Crystals that contain calcium: density, volume per atom and minimum direct gap

We calculated the density, volume per atom and minimum direct gap of 18 crystals that contain calcium. The method was r2SCAN+D3(BJ), and the program was VASP. The mean atomic mass is not a calculated result. It follows directly from the chemical formula.

| crystal | structure | density (g/cm³) | mean atomic mass (u) | volume per atom (Å³) | minimum direct gap (eV) |
|---|---|---|---|---|---|
| Ca2AuP | Heusler | 5.774 | 77 | 22.152 | 0.7 |
| RbCa2AsSe | I-4m2 | 2.650 | 64 | 40.051 | 1.1 |
| Ca4Bi2O | I4/mmm | 5.416 | 85 | 26.030 | 1.5 |
| Ca4As2O | I4/mmm | 3.463 | 47 | 22.343 | 1.8 |
| Ca4P2O | I4/mmm | 2.643 | 34 | 21.383 | 1.8 |
| CaGeH6 | R-3 | 2.504 | 15 | 9.844 | 2.6 |
| CaTe | rock salt | 4.361 | 84 | 31.920 | 3.0 |
| Na2CaH2Cl2 | P4/mmm | 1.655 | 23 | 22.786 | 3.2 |
| K2CaH2Br2 | P4/mmm | 2.340 | 40 | 28.393 | 4.0 |
| SrCaBr4 | P4/nmm | 3.706 | 75 | 33.408 | 4.2 |
| Rb2CaH2Cl2 | P4/mmm | 2.388 | 41 | 28.202 | 4.2 |
| Cs2CaH2Cl2 | P4/mmm | 2.902 | 54 | 30.969 | 4.4 |
| CaO | rock salt | 3.394 | 28 | 13.719 | 4.6 |
| CaH2O2 | P-3m1 | 2.346 | 15 | 10.488 | 5.0 |
| Ca3AsPO8 | R3m | 3.805 | 27 | 11.888 | 5.4 |
| CsCaBr3 | cubic perovskite | 3.753 | 83 | 36.517 | 5.5 |
| CaMg2Cl6 | C2/m | 2.347 | 33 | 23.690 | 5.7 |
| CsCaF3 | cubic perovskite | 4.167 | 46 | 18.331 | 8.1 |

In this table, volume per atom and mean atomic mass mostly rise together. A few crystals may depart from this. Compare K2CaH2Br2 with Ca2AuP. The volume per atom is 28.393 Å³ for K2CaH2Br2 and 22.152 Å³ for Ca2AuP. The mean atomic mass, however, is 40 u for K2CaH2Br2 and 77 u for Ca2AuP, so that of K2CaH2Br2 is lower. RbCa2AsSe and Ca4Bi2O likewise depart from the tendency. Of the two, RbCa2AsSe has the larger volume per atom (40.051 Å³ against 26.030 Å³). Its mean atomic mass (64 u) is still lower than that of Ca4Bi2O (85 u). Of all crystals listed, RbCa2AsSe has the largest volume per atom (40.051 Å³). CaGeH6 has the smallest volume per atom (9.844 Å³).